**Survey of density and formation energy across crystals that contain titanium**

The following 10 crystals that contain titanium were calculated with optB88-vdW. The program was CP2K. The table shows their density and formation energy. The mean atomic mass is not a result of the calculations. It follows directly from the formula.

| crystal | structure | density (g/cm³) | formation energy (eV/atom) | mean atomic mass (u) |
|---|---|---|---|---|
| Ti4Te3SeC2 | Amm2 | 5.0 | -0.64 | 67.7 |
| TiTa3C4 | Pmmm | 12.2 | -0.87 | 79.8 |
| TiNb2N3 | P-3m1 | 7.3 | -1.50 | 45.9 |
| TiTaN2 | P-3m1 | 10.3 | -1.50 | 64.2 |
| Ti2Te3S | P3m1 | 5.3 | -0.80 | 85.1 |
| Ti7SiC8 | P3m1 | 4.0 | 0.22 | 28.7 |
| Ti3V2Si3 | P6_3/mcm | 4.7 | -0.66 | 41.2 |
| TiPtSiGe | Pm | 8.6 | -0.48 | 85.9 |
| Ti3W2Si3 | P6_3/mcm | 8.1 | -0.47 | 74.4 |
| Ti6AlSiC4 | P-6m2 | 4.4 | -0.91 | 32.5 |

The density reaches its maximum for TiTa3C4 and its minimum for Ti7SiC8. The two values are 12.2 g/cm³ and 4.0 g/cm³. A trend is visible. Crystals with a higher mean atomic mass mostly show a higher density.

Not every pair follows this. Ti2Te3S has a mean atomic mass of 85.1 u, and TiTaN2 one of 64.2 u. The density of Ti2Te3S is lower, however, at 5.3 g/cm³ compared with 10.3 g/cm³. For Ti2Te3S, the volume per atom is 26.5 Å³. For TiTaN2, it is 10.4 Å³. This difference outweighs the heavier atoms of Ti2Te3S. As a result, Ti2Te3S is the less dense crystal. The same holds for Ti4Te3SeC2 and TiNb2N3. The mean atomic mass of Ti4Te3SeC2 is 67.7 u, and that of TiNb2N3 is 45.9 u. Thus Ti4Te3SeC2 has the higher mean atomic mass. Its density of 5.0 g/cm³ is nevertheless lower than the 7.3 g/cm³ of TiNb2N3. Ti4Te3SeC2 has the heavier atoms, yet it is the less dense of the two. The reason is the room its atoms occupy. Its volume per atom is 22.6 Å³, against 10.4 Å³ for TiNb2N3. Density is mean atomic mass over volume per atom, so the larger volume decides the matter. In mean atomic mass, Ti2Te3S and TiPtSiGe are nearly alike, at 85.1 u and 85.9 u. In density they differ clearly, at 5.3 g/cm³ and 8.6 g/cm³.